Listed below are 8 crystals of space group P6/mmm together with their volume per atom and density of states near the Fermi level. The values come from TM calculations performed in VASP. Unlike the other columns, the mean atomic mass is obtained from the formula rather than from the calculations.

| crystal | volume per atom (Å³) | DOS within 0.2 eV of the Fermi level (states/eV per atom) | mean atomic mass (u) |
|---|---|---|---|
| ScB2 | 9.9 | 0.3 | 22.19 |
| ScGa2 | 17.1 | 0.4 | 61.47 |
| ScAl2 | 18.0 | 0.4 | 32.97 |
| HfBe2 | 12.8 | 0.5 | 65.50 |
| Ti4Al3 | 16.0 | 0.6 | 38.92 |
| Al3Mo4 | 14.8 | 0.6 | 66.39 |
| Ta4Al3 | 16.4 | 0.8 | 114.96 |
| Nb4Al3 | 16.6 | 0.9 | 64.65 |

The densities of states near the Fermi level range from 0.3 states/eV per atom for ScB2 to 0.9 states/eV per atom for Nb4Al3. A higher mean atomic mass usually goes with a higher density of states near the Fermi level in this table. One departure concerns Al3Mo4 and Nb4Al3. The mean atomic mass is 66.39 u for Al3Mo4 and 64.65 u for Nb4Al3, while the density of states near the Fermi level is 0.6 states/eV per atom and 0.9 states/eV per atom respectively, so the density of states near the Fermi level of Al3Mo4 is lower despite the higher mean atomic mass. Splitting the table by whether the crystals contain scandium gives mean densities of states near the Fermi level of 0.4 states/eV per atom for those 3 and 0.7 states/eV per atom for the rest.